For 9 point defects in crystals that contain titanium, the gap between filled and empty levels and substitution energy were calculated in Quantum ESPRESSO with PBEsol, and the table collects the results.

```
crystal     crystal structure                                                               defect  gap between filled and empty levels (eV)  substitution energy (eV)
BaSrTi2O6                 R3m                                           As-doped, cell of 30 atoms                                      0.00                     7.595
HfTiO4                  I-4m2  Ga-doped, −1.6% biaxial strain in the (001) plane, cell of 30 atoms                                      0.00                     6.038
Ti3Si3N8                  P-6                                           Sb-doped, cell of 28 atoms                                      0.00                     5.867
BaTiO3                   Pmm2   N-doped, +0.8% biaxial strain in the (100) plane, cell of 40 atoms                                      0.30                     5.105
Ti2MnNiO6                  R3                                            V-doped, cell of 40 atoms                                      0.00                     1.925
TiS2                 I4_1/amd                                            V-doped, cell of 24 atoms                                      0.00                     1.459
Cs2TiCl6                Fm-3m                                           Br-doped, cell of 36 atoms                                      2.05                     0.370
Ba3ZrTi2O9               Cmm2                                            F-doped, cell of 30 atoms                                      0.00                    -0.182
Ti3Al                P6_3/mmc                                           Ga-doped, cell of 24 atoms                                      0.00                    -0.256
```

In this set, the substitution energy did not follow the gap between filled and empty levels in any recognisable pattern. At the top of the range in substitution energy stood As-doped BaSrTi2O6 with 7.595 eV, and at the bottom Ga-doped Ti3Al with -0.256 eV.

We considered neutral defects only, and their energies refer to the pure elements as the source and sink of atoms.